Below you will find effective electron mass, density and band gap of 15 crystals that contain zinc. The numbers come from PBE calculations run in VASP 6.6.1. Unlike the other columns, mean atomic mass follows from the chemical formula alone.

```
crystal              electron mass (mₑ)  density (g/cm³)  mean atomic mass (u)  band gap (eV)
LiZnP2HO7 (P-1)                    0.52            3.197                 20.61           4.54
Mg5ZnSe5S (Pm)                     0.20            3.310                 51.15           2.18
Ca3ZnO4 (Pm-3m)                    0.19            3.910                 31.20           1.01
Mg2ZnGeO4 (P4mm)                   0.42            4.349                 31.33           0.73
Mg8ZnCdO10 (P2/m)                  0.38            4.388                 26.61           2.70
Zn3SeS2 (Cm)                       0.14            4.406                 56.54           1.62
Li4Zn3CdAs4 (P-43m)                0.03            4.732                 53.00           0.34
Zn8Te3SeS4 (P3m1)                  0.12            4.812                 69.57           0.46
MgZn2HgSe2S2 (P1)                  0.12            4.957                 72.21           0.99
Zn4TeSe2S (Pm)                     0.11            4.980                 72.39           0.63
ZnCdSe2 (P-4m2)                    0.07            5.247                 83.93           0.69
MgZn6CdO8 (Pm)                     0.15            5.283                 41.06           0.69
Zn2SiO4 (I4/mmm)                   0.28            5.532                 31.83           1.43
ZnCdF4 (I4_1/amd)                  0.37            5.682                 42.30           2.92
ZnIn2SnO6 (R-3)                    0.17            6.541                 50.97           0.97
```

Sorting by mean atomic mass mostly sorts by effective electron mass in reverse: crystals with a higher mean atomic mass generally show a smaller effective electron mass. Mg5ZnSe5S goes against this: its mean atomic mass is higher than that of MgZn6CdO8 (51.15 u against 41.06 u), yet its effective electron mass is larger (0.20 mₑ against 0.15 mₑ). For effective electron mass, the mean is 0.30 mₑ across the 7 crystals that contain oxygen and 0.14 mₑ across the others. Close mean atomic mass values do not guarantee close effective electron mass values. Ca3ZnO4 and Mg2ZnGeO4 sit at 31.20 u and 31.33 u for mean atomic mass, but at 0.19 mₑ and 0.42 mₑ for effective electron mass.

Expect the PBE band gaps to sit somewhat below measured values, as they usually do.